Calculated distance to the site's neighbours and maximum gap near the Fermi level for point defects in crystals that contain tellurium

This table contains calculated values of the distance to the site's neighbours and maximum gap near the Fermi level for 8 point defects in crystals that contain tellurium. The calculations were made with r2SCAN in VASP 6.6.1.

```
crystal,crystal structure,defect,mean distance to neighbours (Å),max. gap near the Fermi level (eV)
ZnCdTe2,P3m1,25% As,2.55,0.9
Mg2InAgTe4,I-42m,"Ge-doped, cell of 32 atoms",2.76,0.6
MgCd2Te2Se,P3m1,"Bi-doped, cell of 24 atoms",2.89,0.3
CdTe,wurtzite,"Ge-doped, cell of 36 atoms",2.65,0.9
PbTe,rock salt,"Ru-doped, cell of 32 atoms",2.79,0.5
Zn2TeSe,P3m1,5.56% Al,2.56,1.1
Cd2HgTe3,Pm,"Zn-doped, cell of 24 atoms",2.69,0.5
Cd4Te3Se,Amm2,6.25% Ga,2.72,0.9
```

Bi-doped MgCd2Te2Se has the largest distance to the site's neighbours of the table, 2.89 Å, and ZnCdTe2 with 25% As the smallest, 2.55 Å. Where the distance to the site's neighbours is larger, the maximum gap near the Fermi level is usually smaller. An exception is Ge-doped Mg2InAgTe4: its distance to the site's neighbours is larger than that of Zn-doped Cd2HgTe3 (2.76 Å against 2.69 Å), yet its maximum gap near the Fermi level is larger (0.6 eV against 0.5 eV).